Films with (110) faces: calculated electron affinity, ionisation energy and band gap

Calculations with SIESTA at the revPBE level yielded the electron affinity, ionisation energy and band gap reported below for 10 films with (110) faces. All calculations were carried out on structures that had been relaxed beforehand using PBE.

<table>
<tr><th>crystal</th><th>crystal structure</th><th>film</th><th>electron affinity (eV)</th><th>ionisation energy (eV)</th><th>band gap (eV)</th></tr>
<tr><td>TiSiO4(110)</td><td>I4_1md</td><td>8.8 Å</td><td>5.197</td><td>7.458</td><td>2.3</td></tr>
<tr><td>TaBiO4(110)</td><td>I4_1/amd</td><td>8.0 Å</td><td>4.170</td><td>7.142</td><td>3.0</td></tr>
<tr><td>K3Ag2Cl5(110)</td><td>–</td><td>11 Å, Ag at the surface</td><td>4.067</td><td>6.609</td><td>2.5</td></tr>
<tr><td>SiC(110)</td><td>zinc blende</td><td>10.8 Å, H-capped</td><td>3.159</td><td>5.036</td><td>1.9</td></tr>
<tr><td>Pb2SeS(110)</td><td>P4/mmm</td><td>6.1 Å</td><td>2.812</td><td>4.381</td><td>1.6</td></tr>
<tr><td>Sc4InN5(110)</td><td>I4/mmm</td><td>9.1 Å</td><td>2.607</td><td>3.520</td><td>0.9</td></tr>
<tr><td>K3Na2Cl5(110)</td><td>–</td><td>11 Å, Na at the surface</td><td>1.665</td><td>5.846</td><td>4.2</td></tr>
<tr><td>LaSO(110)</td><td>Cmce</td><td>5.4 Å</td><td>1.484</td><td>3.736</td><td>2.3</td></tr>
<tr><td>Ca3BN3(110)</td><td>P4/mmm</td><td>12.6 Å</td><td>1.213</td><td>2.222</td><td>1.0</td></tr>
<tr><td>KCl(110)</td><td>–</td><td>11 Å, K at the surface</td><td>0.528</td><td>5.271</td><td>4.7</td></tr>
</table>

Across the table, the ionisation energy generally follows the electron affinity: where the electron affinity is larger, the ionisation energy is usually higher too. This trend does not hold for every pair, however. Of Sc4InN5(110) and KCl(110), Sc4InN5(110) has the larger electron affinity (2.607 eV against 0.528 eV), yet its ionisation energy (3.520 eV) is lower than that of KCl(110) (5.271 eV). An additional exception appears for SiC(110) and K3Na2Cl5(110), where the larger electron affinity belongs to SiC(110) (3.159 eV, as opposed to 1.665 eV) even though the ionisation energy of SiC(110) is lower (5.036 eV compared with 5.846 eV). The highest ionisation energy in the table is found for TiSiO4(110), at 7.458 eV, and the lowest for Ca3BN3(110), at 2.222 eV.